The following table gives the maximum atomic spin moment, gap between filled and empty levels and outward shift of the neighbours of 6 point defects in crystals that contain cadmium, as calculated with r2SCAN in VASP 6.6.1.

| crystal | crystal structure | defect | max. spin moment of an atom (μB) | gap between filled and empty levels (eV) | mean outward shift of neighbours (Å) |
|---|---|---|---|---|---|
| K4CdP2 | R-3m | K vacancy (10-fold site), cell of 27 atoms | 0.1 | 0.00 | -0.12 |
| CdS | P6_3mc | Cd vacancy (site 1 of 2), cell of 31 atoms | 0.3 | 0.00 | 0.00 |
| CdCl2 | – | Cd vacancy, sheet, cell of 35 atoms | 0.2 | 0.05 | 0.03 |
| Mg2Zn2CdO5 | Cm | Zn vacancy (site 1 of 2), cell of 29 atoms | 0.4 | 0.03 | 0.26 |
| ZnCdO2 | P3m1 | Zn vacancy (site 1 of 2), cell of 31 atoms | 0.4 | 0.00 | 0.21 |
| MgCdS2 | P3m1 | Mg vacancy, cell of 35 atoms | 0.3 | 0.00 | 0.07 |

Crystals with a larger outward shift of the neighbours generally also had a larger maximum atomic spin moment. This did not hold for the Cd vacancy in CdCl2 and the Cd vacancy in CdS. The outward shift of the neighbours of the Cd vacancy in CdCl2, 0.03 Å, exceeded that of the Cd vacancy in CdS, 0.00 Å, but the maximum atomic spin moment of the Cd vacancy in CdCl2 was smaller, at 0.2 μB against 0.3 μB. Of the crystals in the table, the Zn vacancy in Mg2Zn2CdO5 had the largest outward shift of the neighbours, at 0.26 Å, and the K vacancy in K4CdP2 the smallest, at -0.12 Å.